The table below lists the minimum optical phonon frequency, Grüneisen parameter and Young's modulus of 13 crystals of space group R-3m, all calculated with PET-OMAD-S in UPET 0.3.1.

<table>
<tr><th>crystal</th><th>min. optical phonon at Γ (cm⁻¹)</th><th>Grüneisen parameter at 300 K</th><th>Young's modulus (GPa)</th></tr>
<tr><td>Ba2CuIO2</td><td>39.28</td><td>1.2</td><td>35.48</td></tr>
<tr><td>K4CdP2</td><td>47.43</td><td>1.4</td><td>20.24</td></tr>
<tr><td>Ba2PI</td><td>53.21</td><td>1.3</td><td>34.60</td></tr>
<tr><td>RbYS2</td><td>75.97</td><td>1.5</td><td>67.79</td></tr>
<tr><td>NaBiS2</td><td>92.73</td><td>1.7</td><td>64.39</td></tr>
<tr><td>CaHgO2</td><td>120.83</td><td>0.8</td><td>73.86</td></tr>
<tr><td>KScO2</td><td>122.68</td><td>1.6</td><td>158.60</td></tr>
<tr><td>NaYS2</td><td>125.54</td><td>2.0</td><td>78.49</td></tr>
<tr><td>GaInN2</td><td>129.47</td><td>2.5</td><td>232.11</td></tr>
<tr><td>NaInO2</td><td>142.85</td><td>1.3</td><td>141.95</td></tr>
<tr><td>As</td><td>144.53</td><td>1.6</td><td>88.46</td></tr>
<tr><td>LiCoSe2</td><td>154.64</td><td>1.7</td><td>80.37</td></tr>
<tr><td>CoPtO2</td><td>156.57</td><td>1.3</td><td>274.46</td></tr>
</table>

Crystals with a higher minimum optical phonon frequency mostly show a higher Young's modulus as well, with some exceptions. Comparing LiCoSe2 and KScO2 shows an exception. The minimum optical phonon frequency is higher for LiCoSe2 (154.64 cm⁻¹) than for KScO2 (122.68 cm⁻¹). The Young's modulus, however, is lower for LiCoSe2 (80.37 GPa) than for KScO2 (158.60 GPa). LiCoSe2 and CoPtO2 have almost the same minimum optical phonon frequency (154.64 cm⁻¹ and 156.57 cm⁻¹), but their Young's modulus differs clearly: 80.37 GPa against 274.46 GPa. Of all the entries, CoPtO2 comes out with the highest minimum optical phonon frequency (156.57 cm⁻¹) and Ba2CuIO2 with the lowest minimum optical phonon frequency (39.28 cm⁻¹).